### Calculated formation energy, mean nearest-neighbour distance and lattice parameter c of crystals of space group R3 that contain oxygen

Calculated values of formation energy, mean nearest-neighbour distance and lattice parameter c for 11 crystals of space group R3 that contain oxygen follow. Method: r2SCAN+D3(BJ)-ATM. Program: the unnamed code. Mean atomic mass is taken from the formula, not from the calculations.

```
crystal	formation energy (eV/atom)	mean atomic mass (u)	mean nearest-neighbour distance (Å)	c (Å)
KLiTa2O6	-2.901	50	2.006	13.8734
LaLuSc2O6	-3.845	50	2.106	14.2377
KLiNb2O6	-2.752	33	1.975	13.9877
Y3AlO6	-3.661	39	2.029	14.1766
HfZn2SiO6	-2.600	43	1.857	13.4585
LaSc2BiO6	-3.216	53	2.127	14.1360
Zn2SiSnO6	-2.028	37	1.858	13.2160
SrCaTi2O6	-3.403	32	1.978	15.3074
YAl3O6	-3.405	27	1.900	13.1510
LiTa2AgO6	-2.578	57	1.991	13.8255
HfZn2SnO6	-2.278	52	2.031	14.0416
```

For SrCaTi2O6 the lattice parameter c is 15.3074 Å, the largest lattice parameter c listed. For YAl3O6 it is 13.1510 Å, the smallest lattice parameter c listed. Where the lattice parameter c is larger, the mean nearest-neighbour distance is usually larger too. Compare SrCaTi2O6 and HfZn2SnO6: lattice parameter c 15.3074 Å against 14.0416 Å, mean nearest-neighbour distance 1.978 Å against 2.031 Å. Despite the larger lattice parameter c, SrCaTi2O6 has the smaller mean nearest-neighbour distance. Mean lattice parameter c: 13.5720 Å for the 3 crystals that contain zinc, 14.0869 Å for the rest.

Calculations of this kind say nothing about synthesis. Some of the crystals listed exist only on paper.